Crystals that contain germanium: mean nearest-neighbour distance and minimum direct gap

This table gives the mean nearest-neighbour distance and minimum direct gap of 6 crystals that contain germanium. The figures were calculated, using PBE+U within the unnamed code.

```
crystal,structure,mean nearest-neighbour distance (Å),minimum direct gap (eV)
Ti3GeO8,P4/mmm,2.097,0.60
Si3GeO8,P4/mmm,2.002,0.89
TiGeO4,Cmmm,1.933,1.50
Li2WGeO6,P4/m,1.991,2.07
HfGeO4,P-42_1m,1.953,2.28
Si2GeO6,C222,1.638,4.52
```

Of the crystals listed, Ti3GeO8 has the largest mean nearest-neighbour distance (2.097 Å) and Si2GeO6 the smallest (1.638 Å). As a general trend, a crystal with a larger mean nearest-neighbour distance tends to have a smaller minimum direct gap. The trend does not hold for Li2WGeO6 and TiGeO4. Although the mean nearest-neighbour distance of Li2WGeO6 is larger (1.991 Å against 1.933 Å), its minimum direct gap of 2.07 eV is larger than the 1.50 eV of TiGeO4.